Lattice parameter a and density of crystals with the antifluorite structure

We calculated the lattice parameter a and density of 9 crystals with the antifluorite structure with RPBE in SIESTA 5.4.2, and the results are listed below. Unlike the other columns, the mean atomic mass needs no calculation: it comes straight from the formula.

<table>
<tr><th>crystal</th><th>a (Å)</th><th>density (g/cm³)</th><th>mean atomic mass (u)</th></tr>
<tr><td>Co2Si</td><td>5.322</td><td>6.432</td><td>49</td></tr>
<tr><td>V2Co</td><td>5.596</td><td>6.097</td><td>54</td></tr>
<tr><td>Ta2Co</td><td>5.971</td><td>13.130</td><td>140</td></tr>
<tr><td>Al2Pt</td><td>6.000</td><td>7.660</td><td>83</td></tr>
<tr><td>Ga2Pt</td><td>6.081</td><td>9.882</td><td>112</td></tr>
<tr><td>Hf2Co</td><td>6.224</td><td>11.457</td><td>139</td></tr>
<tr><td>Ga2Au</td><td>6.302</td><td>8.929</td><td>112</td></tr>
<tr><td>Mg2Si</td><td>6.438</td><td>1.909</td><td>26</td></tr>
<tr><td>Ca2Si</td><td>7.236</td><td>1.897</td><td>36</td></tr>
</table>

- No crystal here goes above the density of Ta2Co, which is 13.130 g/cm³, or below that of Ca2Si, which is 1.897 g/cm³.
- If you sort the crystals by mean atomic mass, the density generally climbs along with it, if not at every single step.
- V2Co goes against this: its mean atomic mass is higher than that of Co2Si (54 u against 49 u), yet its density is lower (6.097 g/cm³ against 6.432 g/cm³).
- V2Co has heavier atoms than Co2Si, but they also take up more room, 14.60 Å³ per atom compared with 12.56 Å³. Density is mean atomic mass over volume per atom, so this larger volume is what makes V2Co the less dense crystal.
- The mean density is 3.413 g/cm³ among the 3 crystals that contain silicon, compared with 9.526 g/cm³ among the rest.